**Calculated change in volume per atom and maximum gap near the Fermi level for point defects in crystals that contain iodine**

We consider 11 point defects in crystals that contain iodine. Their change in volume per atom and maximum gap near the Fermi level were computed in GPAW 26.7.0 at the PBE level and are listed below.

| crystal | crystal structure | defect | change in volume (%) | max. gap near the Fermi level (eV) |
|---|---|---|---|---|
| CsPbI3 | I4/mcm | 8.33% S | −4.56 | 1.25 |
| TlI | rock salt | S-doped, cell of 32 atoms | −3.87 | 1.87 |
| Ba2I2O | Ibam | 25% Se | −3.16 | 2.50 |
| CsI3 | Pnma | 12.5% Ba | −2.20 | 0.90 |
| LiI | wurtzite | Br-doped, cell of 36 atoms | −1.38 | 4.36 |
| BaI2 | P-62m | 8.33% Se | −1.07 | 2.06 |
| K2IBr | P4/mmm | S-doped, cell of 32 atoms | −0.73 | 2.59 |
| Cu5AgI6 | Pm | 8.33% Te | −0.64 | 1.02 |
| RbNaHI | P4mm | 12.5% Te | −0.19 | 3.11 |
| CsTlICl | P4mm | 25% Se | −0.13 | 1.97 |
| CsMnI3 | P6_3/mmc | Sr-doped, cell of 30 atoms | 0.23 | 1.76 |

The change in volume per atom reaches its maximum for Sr-doped CsMnI3 and its minimum for CsPbI3 with 8.33% S. The two values are 0.23 % and −4.56 %. Here the maximum gap near the Fermi level does not follow the change in volume per atom in any clear way.